For 10 crystals of space group Amm2, the table reports the formation energy, volume per atom and density of states near the Fermi level, computed at the LDA level in VASP.

```
crystal     formation energy (eV/atom)  volume per atom (Å³)  DOS within 0.2 eV of the Fermi level (states/eV per atom)
NiCuBC                           0.324                 8.111                                                      0.344
NbWB2                           −0.651                10.552                                                      0.365
TiWO5                           −2.790                12.683                                                      0.089
TiTaSi4                         −0.517                14.052                                                      0.421
ZrTiSi4                         −0.706                14.914                                                      0.228
ZrTiTa2Si2                      −0.285                16.208                                                      0.872
ZrTiGe2                         −0.608                16.828                                                      0.418
CaHfPt2                         −0.913                18.980                                                      0.506
ZrSiGe2                         −0.144                19.851                                                      0.438
Mg3Hf3Tl2                       −0.009                20.609                                                      0.625
```

In general, a larger volume per atom is accompanied by a higher density of states near the Fermi level, with some exceptions. The tendency does not hold for ZrSiGe2 and ZrTiTa2Si2. Although the volume per atom of ZrSiGe2 is larger (19.851 Å³ compared with 16.208 Å³), its density of states near the Fermi level, 0.438 states/eV per atom, is lower than that of ZrTiTa2Si2, 0.872 states/eV per atom. A further exception concerns TiWO5 and NiCuBC. TiWO5 has the larger volume per atom (12.683 Å³ against 8.111 Å³), yet its density of states near the Fermi level is lower (0.089 states/eV per atom against 0.344 states/eV per atom). Mg3Hf3Tl2 shows the largest volume per atom in the set, 20.609 Å³, while NiCuBC shows the smallest, 8.111 Å³.

With LDA, calculated volumes are usually a little smaller than measured, and the densities correspondingly a little too high.